## A table of band gaps for crystals of space group Pmm2

For 12 crystals of space group Pmm2, the band gaps were calculated with PBE0@PBE, using GPAW 26.7.0. The results are gathered in the table below. The crystal structures were relaxed beforehand with r2SCAN, a different method from the one used for these values. The mean atomic mass follows from the formula alone, so it is not among the calculated results.

```
crystal	mean atomic mass (u)	band gap (eV)
MgPbSeS	86	1.87
YAgTeS	89	1.62
Pb4Te2SeS	149	1.48
SiGe	50	1.58
ZrHfSn2O8	53	5.46
ZnPbSeS	96	1.66
BaZr2SnO6	53	4.84
GaInAsP	73	1.62
Zr3HfO8	48	6.90
AlInAsP	62	2.41
KLuZr2O6	49	6.02
AlIn5P6	66	2.32
```

There is a tendency in the table for the mean atomic mass to be lower where the band gap is larger. MgPbSeS and SiGe are one example that goes against this tendency. MgPbSeS has the larger band gap (1.87 eV against 1.58 eV), but its mean atomic mass is higher: 86 u against 50 u. The band gap ranges from 1.48 eV for Pb4Te2SeS to 6.90 eV for Zr3HfO8. Not every crystal in this list has necessarily been made, and calculations like these cannot show whether it can be. Some exist only on paper.